### The Fermi velocity and lattice parameter a of crystals of space group P3m1 as calculated

Calculations with rVV10 in VASP 6.6.1 supply the Fermi velocity and lattice parameter a of 10 crystals of space group P3m1, and the table collects the results.

| crystal | mean Fermi velocity (×10⁵ m/s) | a (Å) |
|---|---|---|
| Mn2PI | 1.686 | 4.0190 |
| TiTeS | 2.528 | 3.6233 |
| TiSeS | 2.916 | 3.5055 |
| SnSbCl | 3.144 | 4.4586 |
| HfTeS | 3.234 | 3.8326 |
| TaNbC | 3.524 | 3.1548 |
| TaNbSi | 4.923 | 3.3854 |
| AlBCS | 6.639 | 2.8967 |
| AlGaSbN | 8.250 | 3.2080 |
| AlBTeC | 9.095 | 2.9013 |

If we order the crystals by lattice parameter a, we see that those with a larger lattice parameter a mostly have a lower Fermi velocity, though not in every case. SnSbCl and TiTeS run against this tendency. SnSbCl has the larger lattice parameter a (4.4586 Å against 3.6233 Å), while its Fermi velocity of 3.144 ×10⁵ m/s is higher than the 2.528 ×10⁵ m/s of TiTeS. Although TaNbC and AlGaSbN hardly differ in lattice parameter a (3.1548 Å and 3.2080 Å), they are clearly apart in Fermi velocity, the values being 3.524 ×10⁵ m/s for TaNbC and 8.250 ×10⁵ m/s for AlGaSbN. Grouping the table in two, the 3 crystals that contain aluminium reach a mean Fermi velocity of 7.995 ×10⁵ m/s, and the other crystals one of 3.136 ×10⁵ m/s.